We calculated the lattice parameter a and density of 9 crystals with the rock-salt structure with revPBE+D4, using the unnamed plane-wave code, and collected the results in the table below.

```json
[
  {"crystal": "YSb", "a (Å)": 6.14, "density (g/cm³)": 6.05},
  {"crystal": "SnSb", "a (Å)": 6.08, "density (g/cm³)": 7.10},
  {"crystal": "SnS", "a (Å)": 5.76, "density (g/cm³)": 5.25},
  {"crystal": "NaCl", "a (Å)": 5.70, "density (g/cm³)": 2.09},
  {"crystal": "HgS", "a (Å)": 5.47, "density (g/cm³)": 9.42},
  {"crystal": "ZrS", "a (Å)": 5.18, "density (g/cm³)": 5.91},
  {"crystal": "TaN", "a (Å)": 4.39, "density (g/cm³)": 15.34},
  {"crystal": "TiC", "a (Å)": 4.30, "density (g/cm³)": 5.02},
  {"crystal": "CoO", "a (Å)": 4.23, "density (g/cm³)": 6.58}
]
```

Within this set of crystals, the density showed no clear dependence on the lattice parameter a.